The table lists the gap between filled and empty levels and maximum atomic spin moment of 10 point defects in crystals that contain nitrogen. All values were calculated with PBE in VASP. The crystal structures had been relaxed beforehand with a different method, PBEsol.

```
crystal,crystal structure,defect,gap between filled and empty levels (eV),max. spin moment of an atom (μB)
GaIn5N6,P3m1,"In vacancy (site 2 of 5), cell of 35 atoms",0.0,0.485
Si2GeN4,Cc,"Si vacancy (site 2 of 2), cell of 27 atoms",0.0,0.464
Ca2IN,R-3m,"Ca vacancy, cell of 27 atoms",0.1,0.354
Y6AlInN8,C2/m,12.5% C,0.0,0.321
BN,–,"Si-doped, sheet, cell of 32 atoms",0.8,0.260
BC2N,P222_1,"N vacancy, −0.8% biaxial strain in the (010) plane, cell of 63 atoms",0.4,0.246
YScIn2N4,Pmmm,"N interstitial, cell of 33 atoms",0.0,0.223
TaNb2N3,R32,"Nb vacancy, −1% biaxial strain in the (0001) plane, cell of 23 atoms",0.0,0.140
Ba3BiN,P6_3/mmc,16.7% Al,0.0,0.138
Si3N4,P31c,"N vacancy (site 2 of 4), cell of 27 atoms",0.0,0.104
```

No clear link between the maximum atomic spin moment and the gap between filled and empty levels appears in this table. The maximum atomic spin moment ranges from 0.104 μB for the N vacancy in Si3N4 to 0.485 μB for the In vacancy in GaIn5N6.